## Values of density and volume per atom in crystals of space group Aem2

For 11 crystals of space group Aem2 I have put together the density and volume per atom below. None of these numbers are measured. They come from PBE calculations run in VASP 6.6.1.

| crystal | density (g/cm³) | volume per atom (Å³) |
|---|---|---|
| GaIn | 6.054 | 25.31 |
| InCuO | 6.043 | 17.80 |
| La2TeSO2 | 5.997 | 21.66 |
| MgCdHg2Te3S | 5.945 | 33.27 |
| AlGaIn2N4 | 5.915 | 13.42 |
| GaInAg2Te4 | 5.636 | 33.54 |
| ZnCdSn2Sb4 | 5.423 | 34.53 |
| Cu2ZnSnSe4 | 5.369 | 24.24 |
| Zn4TeSe2S | 4.990 | 24.09 |
| Sc2GaBN4 | 4.306 | 10.92 |
| ZnAl2Se4 | 4.146 | 24.90 |

ZnCdSn2Sb4 has the largest volume per atom in the table, at 34.53 Å³. The smallest volume per atom belongs to Sc2GaBN4, at 10.92 Å³. In this table the volume per atom and the density show no clear relation to each other.

A useful rule: density equals mean atomic mass over volume per atom. If the mass is in u and the volume in Å³, the factor 1.6605 converts the result to g/cm³. The volume per atom is almost identical for GaIn and ZnAl2Se4, at 25.31 Å³ and 24.90 Å³. Their density is not: 6.054 g/cm³ for GaIn and 4.146 g/cm³ for ZnAl2Se4.